**Net spin moment per atom and density of states near the Fermi level of single layers**

Values of net spin moment per atom and density of states near the Fermi level for 13 single layers follow. They were calculated with LDA in SIESTA 5.4.2. Structures were relaxed beforehand with PBE+D3(BJ).

```
crystal,net moment per atom (μB),DOS within 0.2 eV of the Fermi level (states/eV per atom)
TiVS4,0.045,0.590
ScCuAsCl,0.000,0.997
VSnS4,0.108,0.470
VSnSe2S2,0.116,0.477
MgCuBr3Cl,0.000,0.781
NiPS3,0.000,0.638
Mn2FeO6,0.887,0.681
NaTiWO4,0.084,0.507
Ni3CuI8,0.447,0.600
HfVS4,0.169,0.535
VSnSe4,0.132,0.492
HfVSe4,0.188,0.509
HfVTe4,0.239,0.591
```

Net spin moment per atom and density of states near the Fermi level show no clear relation in this table.